Crystals that contain gallium and their band gaps

Listed here are 13 crystals that contain gallium with their band gaps. The values come from calculations with PBEsol, run in Quantum ESPRESSO. Structural relaxation preceded these calculations and was done with PBE. Unlike the other columns, the mean atomic mass requires no calculation beyond the formula.

| crystal | structure | band gap (eV) | mean atomic mass (u) |
|---|---|---|---|
| ScTaGa2Si2 | C2 | 0.0 | 70.25 |
| GaIn2SbN2 | P3m1 | 0.0 | 74.86 |
| AlGa3Sb2As2 | R3m | 0.0 | 78.69 |
| GaInCuO4 | R3m | 0.0 | 44.58 |
| Ga2InAs2P | P3m1 | 0.0 | 72.51 |
| GaInN2 | Cm | 0.3 | 53.14 |
| Y4Sc2GaInN8 | Pm | 0.7 | 46.38 |
| YGa2N3 | P3m1 | 1.2 | 45.06 |
| AlGa5P6 | P3m1 | 1.5 | 46.79 |
| AlGaIn2O6 | P-6m2 | 1.5 | 42.23 |
| AlGa2InO6 | R3 | 2.4 | 37.72 |
| GaAlN2 | Cm | 2.7 | 31.18 |
| ScAlGa2O6 | R3 | 3.8 | 30.74 |

A higher mean atomic mass goes, on the whole, with a smaller band gap. Compared with GaInCuO4, GaInN2 has a higher mean atomic mass, 53.14 u against 44.58 u. Even so, its band gap of 0.3 eV is larger than that of GaInCuO4, 0.0 eV. A mean band gap of 2.0 eV holds for the 6 crystals that contain aluminium. For the remaining crystals it is 0.3 eV.

With PBEsol, calculated band gaps usually come out smaller than measured values.